# The electron affinity and minimum direct gap of selected films that contain oxygen, as calculated

For 7 films that contain oxygen, we report the electron affinity and minimum direct gap as obtained from calculations with r2SCAN+rVV10, run in the unnamed code.

```
crystal,crystal structure,film,electron affinity (eV),minimum direct gap (eV)
BiVO4(100),P4/nbm,5.6 Å,5.01,2.824
SrW2O6(010),C2/m,13.2 Å,4.57,1.764
MgZn3O4(11-20),P3m1,8.2 Å,3.86,2.076
TaInO4(010),P2/c,11.6 Å,3.62,3.808
Ti3Pb2O8(110),C2/m,10.6 Å,3.00,2.900
BaMoO4(001),I4_1/a,12.6 Å,2.76,4.373
Y2O3(0001),R-3c,7.6 Å,1.05,3.548
```

The minimum direct gaps and electron affinities in the table broadly move in opposite directions, so that a crystal with a larger minimum direct gap usually has a smaller electron affinity. An example that runs the other way is BiVO4(100), whose minimum direct gap of 2.824 eV is larger than the 1.764 eV of SrW2O6(010), while its electron affinity, 5.01 eV, is larger than the 4.57 eV found for SrW2O6(010). Of all entries, BaMoO4(001) has the largest minimum direct gap, at 4.373 eV, while SrW2O6(010) has the smallest minimum direct gap, at 1.764 eV.